## Surface energy, work function, density of states near the Fermi level and mean nearest-neighbour distance across films that contain niobium

I ran PBEsol calculations in Quantum ESPRESSO for 19 films that contain niobium, and the table collects their surface energy, work function, density of states near the Fermi level and mean nearest-neighbour distance.

| crystal | crystal structure | film | surface energy (J/m²) | work function (eV) | DOS within 0.2 eV of the Fermi level (states/eV per atom) | mean nearest-neighbour distance (Å) |
|---|---|---|---|---|---|---|
| NbO2(001) | C2/m | 6.3 Å | 1.0 | 2.542 | 0.413 | 1.94 |
| TiNbCN(110) | P4/mmm | 8.7 Å | 1.6 | 3.405 | 0.401 | 2.08 |
| Ti2NbN3(001) | Immm | 18.2 Å | 2.8 | 3.475 | 0.429 | 2.09 |
| TaNb2C3(010) | Immm | 6.7 Å | 1.8 | 3.624 | 0.408 | 2.15 |
| NbN(10-10) | NiAs type | 5.1 Å | 2.5 | 3.628 | 0.780 | 2.12 |
| TaNbC2(100) | C2/m | 17.8 Å | 1.8 | 3.741 | 0.301 | 2.17 |
| Ba2TiNbS6(10-10) | P-3m1 | 11.7 Å | 0.3 | 3.773 | 0.105 | 2.55 |
| NbC(10-10) | NiAs type | 5.4 Å | 2.8 | 3.824 | 0.451 | 2.14 |
| Nb2CN(11-20) | P3m1 | 6.5 Å | 1.7 | 3.827 | 0.561 | 1.98 |
| ZrNb3C2N2(11-20) | P3m1 | 6.1 Å | 3.1 | 3.887 | 0.529 | 2.09 |
| TaNb2N3(010) | Cm | 4.4 Å | 3.3 | 3.989 | 0.897 | 2.09 |
| Nb3V2N5(010) | Amm2 | 7.1 Å | 3.4 | 4.067 | 0.573 | 2.07 |
| TaNbN2(11-20) | P-6m2 | 7.4 Å | 2.9 | 4.107 | 0.476 | 2.09 |
| Ti2NbAl3(10-10) | P-3m1 | 11.7 Å | 2.1 | 4.134 | 0.835 | 2.65 |
| NbAl3(100) | I4/mmm | 3.8 Å | 2.2 | 4.186 | 0.986 | 2.64 |
| NbIrSi(001) | Pnma | 10.9 Å | 3.1 | 4.379 | 0.704 | 2.47 |
| Nb2W3(110) | C2/m | 4.3 Å | 3.3 | 4.400 | 1.034 | 2.51 |
| NbW(010) | Cmme | 6.8 Å | 3.1 | 4.780 | 1.001 | 2.73 |
| NbVS4(010) | Cmmm | 12.4 Å | 0.4 | 5.358 | 0.679 | 2.30 |

Where the work function is larger, the density of states near the Fermi level is usually higher too. One case against the trend: for TaNbN2(11-20) the work function is 4.107 eV and the density of states near the Fermi level is 0.476 states/eV per atom, for NbN(10-10) the work function is 3.628 eV and the density of states near the Fermi level is 0.780 states/eV per atom. The larger work function here comes with the lower density of states near the Fermi level.